# A table of density and volume per atom for crystals that contain caesium

For 14 crystals that contain caesium, the density and volume per atom were calculated with PBE in Quantum ESPRESSO 7.5, and the results are collected below.

| crystal | density (g/cm³) | volume per atom (Å³) |
|---|---|---|
| Cs2Zn3SeN2 (P6/mmm) | 3.8 | 30.913 |
| Cs2Al2SO3 (R-3m) | 4.0 | 20.989 |
| CsClO3 (R3m) | 3.3 | 21.749 |
| CsPd2F5 (Imma) | 5.0 | 18.362 |
| Cs3NbO8 (I-42m) | 4.3 | 20.021 |
| Cs2InBiBr6 (Fm-3m) | 4.1 | 42.866 |
| Cs5Sr2BiSb2 (I4mm) | 4.2 | 50.759 |
| CsTlPb2F6 (R3) | 6.4 | 22.552 |
| Cs2IF (R-3m) | 4.1 | 41.709 |
| CsNa2BO3 (Pmmn) | 3.7 | 15.063 |
| CsLiSO4 (P6_3) | 3.3 | 16.993 |
| Cs2Sc2SO3 (R-3m) | 3.3 | 27.599 |
| CsKSnCl6 (F-43m) | 2.9 | 32.077 |
| CsPbF3 (Amm2) | 5.7 | 23.185 |

At 6.4 g/cm³, the density of CsTlPb2F6 is the highest in the table. At the other end stands CsKSnCl6, whose density of 2.9 g/cm³ is the lowest. For these crystals, there is no evident connection between the volume per atom and the density. The density of a crystal is its mean atomic mass divided by its volume per atom. With the mass in u and the volume in Å³, multiplying this ratio by 1.6605 gives the density in g/cm³. Averaged over the 4 crystals that contain fluorine, the density comes to 5.3 g/cm³. For the remaining crystals the mean is 3.7 g/cm³. It should be kept in mind that such calculations do not establish that all of these crystals can be prepared, since some of them exist only on paper.